## Calculated values for crystals that contain molybdenum: formation energy, elastic constant C12, Drude plasma energy and c-axis product of resistivity and mean free path

Here we turn to 9 crystals that contain molybdenum. Their formation energy, elastic constant C12, Drude plasma energy and c-axis product of resistivity and mean free path, as listed in the table, come from calculations with PBEsol performed in VASP 6.6.1.

| crystal | structure | formation energy (eV/atom) | C12 (GPa) | Drude plasma energy (eV) | c-axis product of resistivity and mean free path (×10⁻¹⁶ Ω m²) |
|---|---|---|---|---|---|
| AlCu2Mo3 | P4/mmm | 0.1258 | 128.01 | 5.1 | 31.31 |
| ZrMoN | P3m1 | −0.8839 | 106.05 | 4.5 | 14.64 |
| Ti3Ru2Mo | P4/mmm | −0.5274 | 157.74 | 5.6 | 12.99 |
| TaWMoP3 | P3m1 | −0.7374 | 137.99 | 4.6 | 10.88 |
| CrMoC2 | P-3m1 | −0.0199 | 204.30 | 4.2 | 10.59 |
| MoP | WC type | −0.7568 | 131.39 | 5.6 | 8.96 |
| Ta2WMo3 | P4/mmm | −0.1549 | 166.13 | 7.2 | 8.21 |
| Ti2RuMo | P4/mmm | −0.4181 | 158.14 | 6.8 | 8.19 |
| Co2RuMo | P4/mmm | −0.0246 | 256.05 | 5.1 | 6.64 |

The highest elastic constant C12 in the table, 256.05 GPa, belongs to Co2RuMo, whereas ZrMoN has the lowest, 106.05 GPa. The table shows a general tendency for the c-axis product of resistivity and mean free path to decrease with increasing elastic constant C12, even if individual crystals depart from it. Counter to this trend, the elastic constant C12 of Ti3Ru2Mo (157.74 GPa) is higher than that of MoP (131.39 GPa), and yet the c-axis product of resistivity and mean free path of Ti3Ru2Mo (12.99 ×10⁻¹⁶ Ω m²) is larger than that of MoP (8.96 ×10⁻¹⁶ Ω m²).